**Table of density and volume per atom for crystals of space group R32**

This entry gives the calculated density and volume per atom for 20 crystals of space group R32, obtained with PBE in VASP 6.6.1. The formula of each crystal fixes its mean atomic mass, so this column is not a calculated result.

| crystal | mean atomic mass (u) | density (g/cm³) | volume per atom (Å³) |
|---|---|---|---|
| Y | 88.91 | 4.1 | 36.23 |
| Si3Sn4 | 79.87 | 4.3 | 30.97 |
| In | 114.82 | 6.3 | 30.17 |
| Sn3S5 | 64.55 | 3.2 | 33.82 |
| SiO2 | 20.03 | 2.0 | 16.37 |
| Ga3Bi2N3 | 83.64 | 7.5 | 18.63 |
| Ca2Si3N3 | 25.80 | 2.9 | 15.01 |
| Sn2Bi3O3 | 114.04 | 8.3 | 22.87 |
| TiH3Br | 26.16 | 4.1 | 10.58 |
| Cd2Te | 117.47 | 6.7 | 29.27 |
| SiC5 | 14.69 | 2.0 | 12.46 |
| HfTeSe5 | 100.14 | 5.6 | 29.50 |
| HfB3N | 44.99 | 7.5 | 10.00 |
| Zr3Bi2F3 | 93.58 | 8.0 | 19.32 |
| LuSi2Ge3 | 74.84 | 5.9 | 20.94 |
| LiF | 12.97 | 1.8 | 11.93 |
| Ge | 72.63 | 5.2 | 23.41 |
| V2AlN3 | 28.48 | 5.4 | 8.82 |
| SnTe5 | 126.12 | 6.5 | 32.38 |
| Be | 9.01 | 1.8 | 8.21 |

Averaged over the 3 crystals that contain bismuth, the density is 7.9 g/cm³. The remaining crystals average 4.4 g/cm³. In most pairs of crystals, the one with the higher density also has the higher mean atomic mass. Compared with Y, HfB3N has a higher density (7.5 g/cm³ against 4.1 g/cm³) and still a mean atomic mass that is lower (44.99 u against 88.91 u). Although the atoms of Y are heavier, Y is the less dense of the two, because its atoms take up more room: 36.23 Å³ per atom against 10.00 Å³ for HfB3N. A further exception involves Zr3Bi2F3 and SnTe5: Zr3Bi2F3 has the higher density (8.0 g/cm³ against 6.5 g/cm³), yet its mean atomic mass of 93.58 u is lower than the 126.12 u of SnTe5. The atoms of SnTe5 weigh more on average than those of Zr3Bi2F3, but they also occupy more space (32.38 Å³ against 19.32 Å³ per atom). This makes SnTe5 the less dense crystal.